# Computed band gaps for a set of crystals that contain selenium

The table lists the band gaps of 6 crystals that contain selenium, calculated with G0W0@PBE in ABINIT. The crystal structures used here had been relaxed beforehand with r2SCAN+rVV10. The column for the mean atomic mass is derived from the chemical formula of each crystal.

```
crystal  structure  mean atomic mass (u)  band gap (eV)
Ge4SeS3         Pm                  58.2            1.6
Ge2SeS      Pmc2_1                  64.1            1.5
Ge4Se3S         Pm                  69.9            1.4
MoSe2     P6_3/mmc                  84.6            1.2
GeSe          Pnma                  75.8            1.3
WMoSe4       P-6m2                  99.3            1.4
```

- In general, a larger band gap goes with a lower mean atomic mass in this table, although the relation does not hold for every pair.
- An exception to this tendency is WMoSe4: its band gap is larger than that of GeSe (1.4 eV against 1.3 eV), yet its mean atomic mass is higher (99.3 u against 75.8 u).
- A mean band gap of 1.5 eV is obtained for the 3 crystals that contain sulfur, compared with 1.3 eV for the others.
- Of all entries, Ge4SeS3 has the largest band gap, at 1.6 eV, and MoSe2 the smallest, at 1.2 eV.